# Calculated lattice parameter b, lattice parameter a and net spin moment per atom of crystals of space group P2/c that contain oxygen

The following table gives lattice parameter b, lattice parameter a and net spin moment per atom for 8 crystals of space group P2/c that contain oxygen. The values were obtained with PBEsol, as implemented in the unnamed plane-wave code.

```json
[
  {"crystal": "CuWO4", "b (Å)": 5.524, "a (Å)": 4.6255, "net moment per atom (μB)": 0.165},
  {"crystal": "NbMnO4", "b (Å)": 5.595, "a (Å)": 4.6021, "net moment per atom (μB)": 0.667},
  {"crystal": "NiWO4", "b (Å)": 5.624, "a (Å)": 4.5305, "net moment per atom (μB)": 0.333},
  {"crystal": "NbNiO4", "b (Å)": 5.448, "a (Å)": 4.4823, "net moment per atom (μB)": 0.167},
  {"crystal": "MnWO4", "b (Å)": 5.714, "a (Å)": 4.7323, "net moment per atom (μB)": 0.833},
  {"crystal": "NbFeO4", "b (Å)": 5.618, "a (Å)": 4.6504, "net moment per atom (μB)": 0.833},
  {"crystal": "DyTaO4", "b (Å)": 5.437, "a (Å)": 5.1117, "net moment per atom (μB)": 0.833},
  {"crystal": "DyNbO4", "b (Å)": 5.404, "a (Å)": 5.0998, "net moment per atom (μB)": 0.833}
]
```

In general, the net spin moment per atom is larger where the lattice parameter a is larger. CuWO4 does not follow this tendency: its lattice parameter a is larger than that of NiWO4 (4.6255 Å compared with 4.5305 Å), yet its net spin moment per atom is smaller (0.165 μB compared with 0.333 μB).